### Crystals that contain sulfur: calculated mean nearest-neighbour distance and bulk modulus

For 8 crystals that contain sulfur I calculated the mean nearest-neighbour distance and bulk modulus with rVV10 in the unnamed code. The results are in the table that follows.

```
crystal,structure,mean nearest-neighbour distance (Å),bulk modulus (GPa)
SiS2,CdI2 type,2.3360,46
ZrS2,CdI2 type,2.5883,39
Hf2Sn2SeS7,P3m1,2.6092,37
Zr2Sn2SeS7,P3m1,2.6196,37
ZrSi3S8,P-3m1,2.3886,42
Zr3SiS8,P-3m1,2.4699,40
ZrSiS4,P2/m,2.4214,40
Sn4TeS7,P3m1,2.6591,33
```

Of all entries, Sn4TeS7 shows the largest mean nearest-neighbour distance (2.6591 Å), while SiS2 shows the smallest mean nearest-neighbour distance (2.3360 Å). Sorting the table by mean nearest-neighbour distance puts most crystals in roughly the reverse order by bulk modulus, so a larger mean nearest-neighbour distance usually means a lower bulk modulus.